Listed here are 6 sulfur-doped crystals with their maximum gap near the Fermi level, maximum atomic spin moment and substitution energy. All values were calculated with r2SCAN in GPAW.

| crystal | crystal structure | defect | max. gap near the Fermi level (eV) | max. spin moment of an atom (μB) | substitution energy (eV) |
|---|---|---|---|---|---|
| Sb3AsSe3 | R3m | S-doped, cell of 28 atoms | 0.6 | 0.120 | 1.6 |
| CsBa2PI2 | P-6m2 | S-doped, cell of 24 atoms | 1.6 | 0.204 | 1.0 |
| CdHClO | P6_3mc | S-doped, cell of 32 atoms | 2.0 | 0.400 | 2.9 |
| SrN6 | Fddd | S-doped, cell of 42 atoms | 1.5 | 0.167 | 1.1 |
| NaCl | rock salt | S-doped, cell of 32 atoms | 4.7 | 0.441 | 3.7 |
| SrCl2 | fluorite | S-doped, cell of 24 atoms | 4.9 | 0.412 | 3.6 |

There is a tendency for the maximum atomic spin moment to be larger where the substitution energy is higher. Compared with S-doped CsBa2PI2, S-doped Sb3AsSe3 has the higher substitution energy (1.6 eV against 1.0 eV), but its maximum atomic spin moment, 0.120 μB, is smaller than the 0.204 μB of S-doped CsBa2PI2.

The defects are neutral, and their energies are for atoms exchanged with the pure elements.